**Table of maximum shift of a host atom, outward shift of the neighbours and defect formation energy for point defects in crystals that contain antimony**

This table covers 11 point defects in crystals that contain antimony. The maximum shift of a host atom, outward shift of the neighbours and defect formation energy shown for each were calculated with PET-OMAD-S, with UPET as the code.

```
crystal     crystal structure                                              defect  max. shift of a host atom (Å)  mean outward shift of neighbours (Å)  defect formation energy (eV)
ScPdSb           half-Heusler                        Sc vacancy, cell of 23 atoms                           0.04                                  0.04                          3.60
In6SbAs5                   Pm          In vacancy (site 3 of 6), cell of 23 atoms                           0.41                                 -0.25                          3.16
AlGaInSb2P             C222_1                         P vacancy, cell of 23 atoms                           0.85                                 -0.13                          2.50
Ga2SbAs                   R3m                        Sb vacancy, cell of 27 atoms                           0.65                                 -0.29                          2.06
LiSbSe2                  R-3m                        Se vacancy, cell of 27 atoms                           0.29                                 -0.04                          1.79
Ga4InSb5                  R3m   Ga-on-Sb antisite (site 3 of 5), cell of 30 atoms                           0.19                                 -0.18                          1.22
Bi2Sb2Te5S                 P1          Te vacancy (site 5 of 5), cell of 29 atoms                           0.22                                 -0.13                          1.16
AlBSbAs                  Pmm2                        As vacancy, cell of 31 atoms                           2.22                                 -0.58                          0.70
SrCu2Sb2               P4/nmm          Cu vacancy (5-fold site), cell of 29 atoms                           0.31                                 -0.09                          0.21
GaInSb2                 P-4m2                 In-on-Ga antisite, cell of 32 atoms                           0.13                                  0.13                          0.07
AlGa2Sb2As               Imm2  As-on-Sb antisite (next to 4 Ga), cell of 30 atoms                           0.14                                 -0.13                         -0.34
```

There is a tendency for a larger outward shift of the neighbours to come with a smaller maximum shift of a host atom, with some exceptions. One exception is the Se vacancy in LiSbSe2 compared with the As-on-Sb antisite in AlGa2Sb2As: the Se vacancy in LiSbSe2 has the larger outward shift of the neighbours of the two (-0.04 Å against -0.13 Å), yet its maximum shift of a host atom is larger (0.29 Å against 0.14 Å). We see this again when comparing the Cu vacancy in SrCu2Sb2 with the Ga-on-Sb antisite in Ga4InSb5. The outward shift of the neighbours is -0.09 Å for the Cu vacancy in SrCu2Sb2 and -0.18 Å for the Ga-on-Sb antisite in Ga4InSb5, and the maximum shift of a host atom is 0.31 Å and 0.19 Å respectively, so the Cu vacancy in SrCu2Sb2 combines the larger outward shift of the neighbours with the larger maximum shift of a host atom of the two. The mean outward shift of the neighbours is -0.31 Å for the group of 4 crystals that contain arsenic, against -0.06 Å outside that group. The largest outward shift of the neighbours in the table belongs to the In-on-Ga antisite in GaInSb2 (0.13 Å), and the smallest to the As vacancy in AlBSbAs (-0.58 Å).